The shear modulus, longitudinal speed of sound and minimum direct gap of crystals of three elements

The table lists 17 crystals of three elements. For each one it gives the shear modulus, longitudinal speed of sound and minimum direct gap. All values were calculated with PBEsol in VASP 6.6.1.

| crystal | shear modulus (GPa) | longitudinal speed of sound (km/s) | minimum direct gap (eV) |
|---|---|---|---|
| AgAuS (Cmcm) | 13 | 2.5 | 0.39 |
| Al4PN3 (Pm) | 81 | 9.3 | 0.47 |
| Ga4As3P (Amm2) | 46 | 5.2 | 0.70 |
| WSi2O6 (C222) | 18 | 5.0 | 0.71 |
| Sc4InN5 (Immm) | 142 | 8.6 | 0.72 |
| Y3InN4 (Cmmm) | 105 | 6.9 | 0.78 |
| Zn4Te3Se (Pm) | 24 | 3.9 | 0.80 |
| BaPH (R3m) | 19 | 3.9 | 1.02 |
| Al3Sb2As (Imm2) | 32 | 5.0 | 1.06 |
| Mg5ZnSe6 (C2/m) | 43 | 5.2 | 1.28 |
| RbSnF3 (cubic perovskite) | 16 | 4.0 | 1.45 |
| NaAgCl2 (R3m) | 3 | 3.1 | 1.94 |
| Mg2SnO4 (spinel) | 67 | 7.0 | 1.98 |
| ZrCdO3 (R3c) | 67 | 6.4 | 2.58 |
| TiZnO3 (C2/m) | 42 | 6.3 | 3.55 |
| Zr3HfO8 (C222) | 41 | 6.5 | 4.02 |
| NaCdF3 (cubic perovskite) | 19 | 4.8 | 4.37 |

As a rule, the shear modulus goes up with the longitudinal speed of sound. It is a tendency, not a law. The tendency does not hold for WSi2O6 and Zn4Te3Se. With 5.0 km/s against 3.9 km/s, WSi2O6 has the higher longitudinal speed of sound, but with 18 GPa against 24 GPa, its shear modulus is lower. The longitudinal speed of sound ranges from 2.5 km/s for AgAuS up to 9.3 km/s for Al4PN3. Split the table in two. The 3 crystals that contain nitrogen average 8.3 km/s in longitudinal speed of sound, the rest 4.9 km/s.